### Tabulated volume per atom, Debye temperature and elastic constant C12 of crystals that contain zirconium

The following table contains calculated values of the volume per atom, Debye temperature and elastic constant C12 for 13 crystals that contain zirconium. The calculations were performed in UPET with PET-OMAD-S.

| crystal | structure | volume per atom (Å³) | elastic Debye temperature (K) | C12 (GPa) |
|---|---|---|---|---|
| ZrNbB4 | P6/mmm | 9.54 | 846.9 | 58 |
| SrZrB4C4 | P4/m | 9.97 | 811.4 | 186 |
| ZrTiVN3 | I4mm | 10.01 | 708.0 | 217 |
| ZrNb2MoN4 | P-3m1 | 10.77 | 668.1 | 178 |
| ZrMoCN | P4/mmm | 11.02 | 616.3 | 234 |
| ZrHfN2 | P4/mmm | 11.57 | 539.9 | 225 |
| Zr2NbCN2 | I4mm | 11.63 | 643.5 | 213 |
| Zr3CN2 | P-3m1 | 12.11 | 644.5 | 127 |
| Na2ZrMoO6 | R3 | 12.12 | 508.0 | 73 |
| Zr3HfC3N | R3m | 12.37 | 611.0 | 116 |
| Zr3Si3N8 | P31c | 13.46 | 426.2 | 141 |
| ZrGaNi2 | Heusler | 13.73 | 246.0 | 137 |
| ZrS2 | Fd-3m | 22.57 | 315.3 | 30 |

A tendency is apparent: where the volume per atom is larger, the Debye temperature is usually lower. This does not hold for Zr3CN2 and ZrMoCN. The volume per atom is 12.11 Å³ for Zr3CN2 and 11.02 Å³ for ZrMoCN, whereas the Debye temperature is 644.5 K for Zr3CN2 and 616.3 K for ZrMoCN, so that the Debye temperature of Zr3CN2 is higher. At 846.9 K, the Debye temperature of ZrNbB4 is the highest in this set. That of ZrGaNi2, at 246.0 K, is the lowest.